Table of density, formation energy, volume per atom and band gap for crystals that contain antimony

Listed here are density, formation energy, volume per atom and band gap for 18 crystals that contain antimony. They were obtained from calculations with VASP at the MS2 level.

| crystal | structure | density (g/cm³) | formation energy (eV/atom) | volume per atom (Å³) | band gap (eV) |
|---|---|---|---|---|---|
| K2SrSb2O7 | I4/mmm | 5.037 | −2.018 | 14.32 | 0.93 |
| Li2TaSbO6 | P4/m | 6.121 | −2.225 | 11.19 | 2.28 |
| AlGaSbAs | I2_12_12_1 | 4.752 | −0.306 | 25.63 | 1.03 |
| Al3SbAsP | Cm | 3.566 | −0.492 | 23.95 | 1.16 |
| Ta3Sb | Pm-3n | 15.383 | −0.190 | 17.93 | 0.00 |
| K5NaSb2 | P3m1 | 2.345 | −0.395 | 40.89 | 0.66 |
| Al3Ga2Sb4As | Imm2 | 4.693 | −0.236 | 27.68 | 0.87 |
| Al2InSb2As | P3m1 | 4.682 | −0.208 | 28.80 | 0.23 |
| Ca2Cd2SbAsI2 | Fmm2 | 3.855 | −0.679 | 40.68 | 1.40 |
| Ta6SnSb | Pm-3 | 15.230 | −0.154 | 18.07 | 0.00 |
| Li2PbBiSb | P4mm | 6.635 | −0.094 | 27.62 | 0.00 |
| Si3Sb4 | Fd-3m | 5.333 | 0.470 | 25.41 | 0.00 |
| GaInSb2 | C222 | 7.227 | −0.005 | 24.59 | 0.00 |
| BiSb | zinc blende | 6.366 | 0.345 | 43.14 | 0.00 |
| K3Sb | P6_3/mmc | 2.305 | −0.413 | 43.05 | 0.73 |
| Al3InSbP3 | Pmm2 | 3.594 | −0.440 | 23.70 | 1.18 |
| AlGa2Sb2As | Imm2 | 5.059 | −0.225 | 26.52 | 0.54 |
| GaAlSb2 | C222 | 6.226 | 0.014 | 22.69 | 0.00 |

There is a tendency for the band gap to be smaller in crystals whose formation energy is higher, with some exceptions. The tendency does not hold for Al3InSbP3 compared with K2SrSb2O7. With a higher formation energy (−0.440 eV/atom, against −2.018 eV/atom for K2SrSb2O7), Al3InSbP3 has a larger band gap, 1.18 eV against 0.93 eV.